### Table: Poisson's ratio and product of resistivity and mean free path for crystals of space group P3m1

For 9 crystals of space group P3m1, Poisson's ratio and product of resistivity and mean free path were calculated with PBEsol in the unnamed code. The table sums up what came out. The mean atomic mass is not a calculated result. It follows directly from the formula.

```
crystal,Poisson's ratio,mean atomic mass (u),resistivity × mean free path (×10⁻¹⁶ Ω m²)
ZrNbN,0.300,66.0,27.42
ZrTaCN,0.258,74.5,17.91
Zr2HfC2N,0.199,66.5,15.58
TaNb2WC2,0.284,95.8,14.26
Zr2VCN2,0.240,45.6,12.61
Ta3NbN2,0.298,110.6,10.43
InAu2SnSb,0.457,149.8,10.06
AlCuIr2,0.285,118.7,9.83
NiIrRu2,0.294,113.3,5.97
```

Now compare mean atomic mass and product of resistivity and mean free path. Crystals with a higher mean atomic mass mostly have a smaller product of resistivity and mean free path. This is a tendency, not a strict rule. Not every pair follows the trend. For ZrTaCN the mean atomic mass is 74.5 u and the product of resistivity and mean free path is 17.91 ×10⁻¹⁶ Ω m². For Zr2VCN2 they are 45.6 u and 12.61 ×10⁻¹⁶ Ω m². So ZrTaCN has the higher mean atomic mass, but its product of resistivity and mean free path is larger.

Compare ZrNbN and Zr2HfC2N. Their mean atomic mass is nearly the same: 66.0 u and 66.5 u. Their product of resistivity and mean free path is clearly not: 27.42 ×10⁻¹⁶ Ω m² and 15.58 ×10⁻¹⁶ Ω m². Look at the 4 crystals that contain zirconium. On average their product of resistivity and mean free path is 18.38 ×10⁻¹⁶ Ω m². For all the others it is 10.11 ×10⁻¹⁶ Ω m². In this set, ZrNbN has the largest product of resistivity and mean free path: 27.42 ×10⁻¹⁶ Ω m². NiIrRu2 lies at the other end, with 5.97 ×10⁻¹⁶ Ω m².